I calculated the maximum gap near the Fermi level and maximum shift of a host atom of 14 point defects in crystals that contain barium with PBE, using Quantum ESPRESSO 7.5, and the values are collected in the table below.

| crystal | crystal structure | defect | max. gap near the Fermi level (eV) | max. shift of a host atom (Å) |
|---|---|---|---|---|
| Ba2ZrHfO6 | P4/mmm | O vacancy (next to 2 Zr), cell of 29 atoms | 2.76 | 0.1 |
| BaTiO3 | R3m | Ba vacancy, cell of 34 atoms | 2.56 | 0.1 |
| BaZrO3 | cubic perovskite | Ba vacancy, cell of 39 atoms | 3.39 | 0.1 |
| Ba2YNbO6 | Fm-3m | Y-on-Ba antisite, cell of 30 atoms | 2.95 | 0.2 |
| BaHfS3 | cubic perovskite | Hf vacancy, cell of 39 atoms | 0.92 | 0.2 |
| BaSrF4 | R-3m | Sr vacancy, cell of 23 atoms | 6.86 | 0.3 |
| BaO2 | I4/mmm | O vacancy, cell of 23 atoms | 2.37 | 0.5 |
| BaSnO3 | cubic perovskite | O interstitial, cell of 41 atoms | 0.86 | 0.6 |
| BaF2 | fluorite | Li interstitial, cell of 25 atoms | 5.99 | 0.7 |
| BaWO4 | I4_1/a | O interstitial, cell of 25 atoms | 3.73 | 0.9 |
| BaSrTi2O6 | R3m | Sr interstitial, cell of 31 atoms | 2.17 | 1.1 |
| BaBrCl | P4/nmm | Br interstitial, cell of 25 atoms | 3.57 | 1.3 |
| BaSr2P2O8 | R-3m | P vacancy, cell of 25 atoms | 0.52 | 1.8 |
| BaHf2PbO6 | Pmm2 | Ba interstitial, cell of 31 atoms | 1.12 | 3.2 |

The spread in maximum gap near the Fermi level is set by the Sr vacancy in BaSrF4, at 6.86 eV, and the P vacancy in BaSr2P2O8, at 0.52 eV. There is no pattern I can make out linking maximum shift of a host atom to maximum gap near the Fermi level for these crystals. The 10 crystals that contain oxygen have a mean maximum gap near the Fermi level of 2.24 eV. For the others it is 4.33 eV.